# Crystals of space group I-4m2: maximum zone-centre phonon frequency without LO shift, Debye temperature, minimum optical phonon frequency and bulk modulus

For 15 crystals of space group I-4m2, MACE-MPA-0 calculations in MACE yield the maximum zone-centre phonon frequency without LO shift, Debye temperature, minimum optical phonon frequency and bulk modulus shown in the table.

| crystal | max. phonon at Γ, no LO shift (cm⁻¹) | elastic Debye temperature (K) | min. optical phonon at Γ (cm⁻¹) | bulk modulus (GPa) |
|---|---|---|---|---|
| HfSi2SnO8 | 962.91 | 579.80 | 136 | 205.19 |
| LaFePtSi2 | 349.82 | 361.52 | 103 | 112.38 |
| LuTaSi2O8 | 1018.11 | 569.91 | 137 | 207.78 |
| SrTiNiAs2 | 252.18 | 276.56 | 83 | 67.86 |
| TiMnN | 538.49 | 550.59 | 141 | 94.38 |
| BaCuRuAs2 | 188.80 | 233.54 | 67 | 60.17 |
| MnFeNi2 | 241.95 | 476.54 | 165 | 159.11 |
| NiPtSi | 314.00 | 297.64 | 180 | 173.38 |
| ZnGaCuIr | 174.18 | 288.07 | 70 | 162.55 |
| Cd5Te4Se | 170.06 | 151.52 | 28 | 34.00 |
| GaIn4Sb5 | 186.32 | 188.65 | 37 | 42.26 |
| AlIn2Sb2P | 301.87 | 230.01 | 57 | 51.45 |
| MgAl2Ga | 238.30 | 303.64 | 124 | 58.38 |
| ZrCoNiSi2 | 438.76 | 530.41 | 141 | 174.86 |
| NbAl2Ir | 315.90 | 329.13 | 104 | 181.18 |

LuTaSi2O8 tops the table in bulk modulus with 207.78 GPa. Cd5Te4Se sits at the bottom with 34.00 GPa. A higher bulk modulus usually goes with a higher Debye temperature in this set.

One exception is NiPtSi compared with TiMnN. Its bulk modulus is higher (173.38 GPa against 94.38 GPa), while its Debye temperature is lower (297.64 K against 550.59 K). Splitting the table, the 5 crystals that contain silicon give a mean bulk modulus of 174.72 GPa, the remaining ones 91.13 GPa. Similar bulk moduli, 173.38 GPa for NiPtSi and 174.86 GPa for ZrCoNiSi2, go with distinct Debye temperatures, 297.64 K and 530.41 K.

These calculations do not establish that every crystal here can be made. Some exist only on paper.